**Crystals of two elements: band gap and bulk modulus**

Using LDA as implemented in the unnamed code, the band gap and bulk modulus were calculated for 13 crystals of two elements. The results are shown below. No calculation is needed for the mean atomic mass, which is determined by the formula alone.

| crystal | band gap (eV) | mean atomic mass (u) | bulk modulus (GPa) |
|---|---|---|---|
| SiS2 (Ibam) | 2.46 | 30.7 | 12 |
| CrN (R-3m) | 0.00 | 33.0 | 297 |
| BeCo (Pm-3m) | 0.00 | 34.0 | 231 |
| K2S (antifluorite) | 2.31 | 36.8 | 24 |
| Ga2S3 (Imm2) | 1.37 | 47.1 | 40 |
| NbN (rock salt) | 0.00 | 53.5 | 350 |
| Na2Te (antifluorite) | 2.06 | 57.9 | 23 |
| GaAs (I-4m2) | 0.00 | 72.3 | 83 |
| LaN (rock salt) | 0.00 | 76.5 | 136 |
| HgF2 (fluorite) | 0.69 | 79.5 | 119 |
| TaN (P-6m2) | 0.00 | 97.5 | 381 |
| AuAl (P2_1/m) | 0.00 | 112.0 | 122 |
| Pt3Ga (Pm-3m) | 0.00 | 163.7 | 266 |

Of the crystals in the table, TaN has the highest bulk modulus, 381 GPa, and SiS2 the lowest, 12 GPa. On the whole, the band gap decreases as the bulk modulus increases. Check K2S and Na2Te for yourself. K2S has the higher bulk modulus (24 GPa, against 23 GPa for Na2Te), yet its band gap (2.31 eV) is larger than that of Na2Te (2.06 eV).